This table holds calculated electron affinity, band gap and ionisation energy for 9 films that contain aluminium. The method is SCAN, the program VASP 6.6.1. The crystal structures come from an earlier relaxation with PBE.

| crystal | crystal structure | film | electron affinity (eV) | band gap (eV) | ionisation energy (eV) |
|---|---|---|---|---|---|
| Al2InAs3(010) | Imm2 | 6.2 Å | 4.981 | 0.4 | 5.389 |
| AlInBiSb(11-20) | R3m | 6.9 Å | 4.574 | 0.2 | 4.725 |
| AlGa3O6(100) | – | 12 Å, Al at the surface | 4.211 | 2.9 | 7.099 |
| AlInAs2(11-20) | R3m | 8.4 Å | 3.916 | 1.5 | 5.391 |
| Al2AsP(11-20) | R3m | 4.0 Å | 3.701 | 2.4 | 6.102 |
| AlGa2As2P(010) | Imm2 | 4.0 Å | 3.528 | 2.0 | 5.527 |
| MgAl2N2(11-20) | R-3m | 9.1 Å | 3.147 | 1.0 | 4.133 |
| AlN(110) | zinc blende | 10.9 Å | 2.839 | 3.0 | 5.811 |
| NaAlO2(010) | Pna2_1 | 7.1 Å | 2.513 | 3.5 | 5.986 |

Band gap and ionisation energy tend to rise together, with a larger band gap mostly paired with a higher ionisation energy. Compare AlN(110) with Al2AsP(11-20): band gap 3.0 eV against 2.4 eV, ionisation energy 5.811 eV against 6.102 eV. The band gap of AlN(110) is larger, and still its ionisation energy is lower.

One more counterexample is given by NaAlO2(010) and AlGa3O6(100). The band gap of NaAlO2(010), 3.5 eV, is larger than the 2.9 eV of AlGa3O6(100), yet the ionisation energy of NaAlO2(010), 5.986 eV, is lower than the 7.099 eV of AlGa3O6(100). Averaged over the 3 crystals that contain indium, the band gap is 0.7 eV, against 2.5 eV for the others.